The maximum zone-centre phonon frequency without LO shift and minimum direct gap of crystals that contain bismuth

With WC in SIESTA, the maximum zone-centre phonon frequency without LO shift and minimum direct gap were calculated for 11 crystals that contain bismuth, and the table collects the results. The column of mean atomic mass is derived from the formula rather than calculated.

| crystal | max. phonon at Γ, no LO shift (cm⁻¹) | minimum direct gap (eV) | mean atomic mass (u) |
|---|---|---|---|
| K4CdBi2 (R-3m) | 198.1 | 0.5 | 98.1 |
| CaMg2BiP (P3m1) | 291.3 | 0.6 | 65.7 |
| CuBiNF (P3m1) | 638.8 | 0.8 | 76.4 |
| Sr3Bi2O8 (R-3m) | 700.0 | 0.8 | 62.2 |
| BiSbAs2O10 (P-1) | 769.4 | 1.0 | 45.8 |
| AgBiS2 (R-3m) | 255.7 | 1.1 | 95.2 |
| Bi2SeO2 (I4/mmm) | 443.8 | 1.3 | 105.8 |
| Bi2SO2 (I4/mmm) | 468.2 | 1.5 | 96.4 |
| HfCoBi (half-Heusler) | 219.2 | 1.5 | 148.8 |
| TiCoBi (half-Heusler) | 229.4 | 1.7 | 105.3 |
| Ba2BiSbO6 (R-3) | 638.2 | 2.3 | 70.1 |

- The maximum zone-centre phonon frequency without LO shift ranges from 198.1 cm⁻¹ for K4CdBi2 to 769.4 cm⁻¹ for BiSbAs2O10.
- Crystals with a higher maximum zone-centre phonon frequency without LO shift tend to have a lower mean atomic mass.
- The tendency does not hold for CuBiNF and CaMg2BiP: the maximum zone-centre phonon frequency without LO shift of CuBiNF is higher (638.8 cm⁻¹ against 291.3 cm⁻¹), but its mean atomic mass, 76.4 u, is higher than that of CaMg2BiP, 65.7 u.
- Also contrary to the tendency, Bi2SeO2 has a higher maximum zone-centre phonon frequency without LO shift than K4CdBi2, 443.8 cm⁻¹ compared with 198.1 cm⁻¹, while its mean atomic mass, at 105.8 u, is higher than the 98.1 u found for K4CdBi2.
- The 5 crystals that contain oxygen have a mean maximum zone-centre phonon frequency without LO shift of 603.9 cm⁻¹, the others one of 305.4 cm⁻¹.